### Volume per atom and density of crystals of space group Cmcm: calculated values

For 8 crystals of space group Cmcm I computed the volume per atom and density with PBEsol in VASP. The table gives the results.

<table>
<tr><th>crystal</th><th>volume per atom (Å³)</th><th>density (g/cm³)</th></tr>
<tr><td>SrBi2</td><td>32.30</td><td>8.66</td></tr>
<tr><td>MgBi2</td><td>27.37</td><td>8.95</td></tr>
<tr><td>Cs2PbO3</td><td>22.13</td><td>6.51</td></tr>
<tr><td>K2TeOF4</td><td>17.87</td><td>3.46</td></tr>
<tr><td>CaZrO3</td><td>12.95</td><td>4.60</td></tr>
<tr><td>CaAgPO4</td><td>12.69</td><td>4.54</td></tr>
<tr><td>CaBi2</td><td>29.85</td><td>8.49</td></tr>
<tr><td>Ti3Co2Si3</td><td>13.26</td><td>5.41</td></tr>
</table>

- As a tendency, I see a higher density in the crystals whose volume per atom is larger.
- This does not hold for K2TeOF4 and CaZrO3. With 17.87 Å³ against 12.95 Å³, K2TeOF4 has the larger volume per atom, yet its density is lower: 3.46 g/cm³ against 4.60 g/cm³.
- Throughout, density means mean atomic mass over volume per atom. In u and Å³, the factor 1.6605 converts the result to g/cm³.
- Of all entries, MgBi2 shows the highest density, at 8.95 g/cm³, while the lowest density belongs to K2TeOF4, at 3.46 g/cm³.